Here we give the distance to the site's neighbours and substitution energy for 9 magnesium-doped crystals. These are calculated values, obtained with PBEsol in VASP 6.6.1.

| crystal | crystal structure | defect | mean distance to neighbours (Å) | substitution energy (eV) |
|---|---|---|---|---|
| Zn3Cd2S5 | R3m | Mg-doped, cell of 30 atoms | 2.45 | −1.26 |
| Ti2WSi6 | C222 | Mg-doped, cell of 36 atoms | 2.70 | 3.14 |
| NaScO2 | R-3m | Mg-doped, +4.5% biaxial strain in the (0001) plane, cell of 28 atoms | 2.26 | 1.06 |
| CsBi2 | cubic Laves | Mg-doped, cell of 24 atoms | 3.31 | 0.33 |
| Si6SnC | P1 | Mg-doped, cell of 32 atoms | 2.73 | −0.24 |
| ScAg | CsCl type | Mg-doped, cell of 32 atoms | 3.00 | 0.57 |
| Sc3InN4 | Cmmm | Mg-doped, cell of 32 atoms | 2.27 | −1.23 |
| LiAlS2 | R3m | Mg-doped, cell of 28 atoms | 2.48 | 0.25 |
| Ag | hcp | Mg-doped, cell of 36 atoms | 2.87 | −0.83 |

At the two ends of the substitution energy range stand Mg-doped Ti2WSi6, at the top with 3.14 eV, and Mg-doped Zn3Cd2S5, at the bottom with −1.26 eV. No clear relation between substitution energy and distance to the site's neighbours shows up in this table.